**Results for band gaps of crystals of space group R-3m that contain oxygen**

The table lists the band gaps of 6 crystals of space group R-3m that contain oxygen, as calculated with revPBE in GPAW. The structures used here had been relaxed beforehand with PBEsol. It should be kept in mind that the mean atomic mass is given by the formula alone.

```
crystal   mean atomic mass (u)  band gap (eV)
CuScO2                    35.1           2.27
B6O                       11.6           1.90
Ba3Mn2O8                  50.0           1.19
InAgO2                    63.7           0.41
LuNbO2                    75.0           0.00
ScNbO2                    42.5           0.00
```

A tendency is seen for the mean atomic mass to fall as the band gap rises: a larger band gap mostly goes with a lower mean atomic mass. An exception is found in InAgO2 and ScNbO2: the band gap of InAgO2 is larger (0.41 eV against 0.00 eV), yet its mean atomic mass is higher (63.7 u against 42.5 u).